We calculated the electron affinity, band gap and ionisation energy of 7 films that contain aluminium with rSCAN. The runs were done in VASP. The table shows the results. Relaxation of the structures was done earlier, with PBEsol.

```
crystal,crystal structure,film,electron affinity (eV),band gap (eV),ionisation energy (eV)
Al4GaAs5(100),Imm2,8.0 Å,4.191,1.4,5.6
Al3SbAs2(100),Imm2,8.3 Å,4.225,1.3,5.5
Al2O3(0001),R-3c,10.8 Å,1.377,5.6,7.0
AlIn2SbAs2(010),Imm2,8.6 Å,4.017,0.9,4.9
Al2SbP(11-20),R3m,10.3 Å,4.615,0.6,5.2
AlInP2(11-20),R3m,8.0 Å,4.125,1.7,5.8
Al5B2N7(110),–,"11 Å, B at the surface",5.059,1.7,6.8
```

Crystals with a larger band gap mostly have a higher ionisation energy. The tendency does not hold for AlIn2SbAs2(010) and Al2SbP(11-20). The band gap of AlIn2SbAs2(010) is larger (0.9 eV, against 0.6 eV for Al2SbP(11-20)). Its ionisation energy is lower (4.9 eV, against 5.2 eV). The band gap is largest for Al2O3(0001) (5.6 eV) and smallest for Al2SbP(11-20) (0.6 eV).